Calculations with PET-MAD-S 1.6 in UPET 0.3.1 give the mean nearest-neighbour distance and maximum zone-centre phonon frequency without LO shift for each of the 16 crystals of three elements in the table.

| crystal | structure | mean nearest-neighbour distance (Å) | max. phonon at Γ, no LO shift (cm⁻¹) |
|---|---|---|---|
| BaLaAg10 | Pmmm | 2.8853 | 166.78 |
| AgAuSn2 | P-3m1 | 2.8147 | 170.15 |
| Li3WBr6 | Fm-3m | 2.7733 | 253.60 |
| Zn3Te2Se | C2/m | 2.6840 | 177.38 |
| TiV3Rh12 | Im-3m | 2.6574 | 255.47 |
| Ca3PbO | Pm-3m | 2.6219 | 288.76 |
| W2MoSi6 | C2/m | 2.5845 | 441.38 |
| In2AsP | R3m | 2.5781 | 298.06 |
| LaCu2Si2 | I4/mmm | 2.5695 | 367.10 |
| Si2GeP4 | P2_1/m | 2.2463 | 530.84 |
| Nb4CN2 | I-4m2 | 2.1775 | 584.25 |
| BaSbH | R3m | 2.1599 | 1795.63 |
| TiNbC | P3m1 | 2.1527 | 603.23 |
| Ga3SbN4 | Pm | 1.9516 | 760.47 |
| W3MoO12 | Amm2 | 1.8071 | 1020.69 |
| Cu2PdH2 | I4/mmm | 1.7840 | 1268.67 |

Of the crystals in the table, BaSbH has the highest maximum zone-centre phonon frequency without LO shift (1795.63 cm⁻¹) and BaLaAg10 has the lowest maximum zone-centre phonon frequency without LO shift (166.78 cm⁻¹). As a tendency, a larger mean nearest-neighbour distance goes with a lower maximum zone-centre phonon frequency without LO shift. A few crystals may depart from it. Not every pair follows the tendency. BaSbH has the larger mean nearest-neighbour distance (2.1599 Å, compared with 1.9516 Å for Ga3SbN4), yet its maximum zone-centre phonon frequency without LO shift is higher (1795.63 cm⁻¹, compared with 760.47 cm⁻¹).